Below are PBEsol values of change in volume per atom and maximum atomic spin moment for 19 point defects in crystals that contain oxygen, all calculated with the unnamed plane-wave code.

| crystal | crystal structure | defect | change in volume (%) | max. spin moment of an atom (μB) |
|---|---|---|---|---|
| V2Mn2O7 | C2/m | N-doped, cell of 33 atoms | -1.35 | 3.62 |
| CoO | R-3m | Ga-doped, cell of 28 atoms | 1.72 | 2.26 |
| Ni3TeO6 | R3 | Cl-doped, cell of 40 atoms | 3.16 | 1.55 |
| LiNbO3 | R3c | Rh-doped, cell of 70 atoms | 0.62 | 1.30 |
| HfSiO4 | I4_1/amd | 25% V | -2.62 | 0.92 |
| Ti3SnO8 | Immm | 12.5% N | 2.08 | 0.59 |
| GaCuW2O8 | P2 | 12.5% N | 0.75 | 0.55 |
| SnO2 | rutile | 12.5% Na | 2.86 | 0.51 |
| YNbO4 | C2/c | 12.5% N | 1.13 | 0.50 |
| AuPO4 | C2/c | Sn-doped, cell of 36 atoms | -0.99 | 0.45 |
| AlGa3O6 | Cm | 8.33% N | 1.04 | 0.44 |
| Sr3Al2O6 | I4/mmm | P-doped, cell of 44 atoms | 4.21 | 0.39 |
| GeO2 | Pbcn | Li-doped, cell of 24 atoms | 1.57 | 0.32 |
| AlHO2 | Pa-3 | N-doped, cell of 32 atoms | 1.18 | 0.30 |
| Ta3VO10 | Amm2 | Hf-doped, cell of 42 atoms | 2.34 | 0.20 |
| YGaO3 | P6_3cm | Cd-doped, cell of 30 atoms | 2.47 | 0.17 |
| Ti3Pb2O8 | C2/m | Sb-doped, cell of 26 atoms | 0.31 | 0.17 |
| BaInBO3F2 | P-62c | Be-doped, cell of 48 atoms | 0.45 | 0.10 |
| Li2TaNbO6 | R3 | Ti-doped, cell of 40 atoms | -0.50 | 0.10 |

No clear trend connects change in volume per atom with maximum atomic spin moment in this set.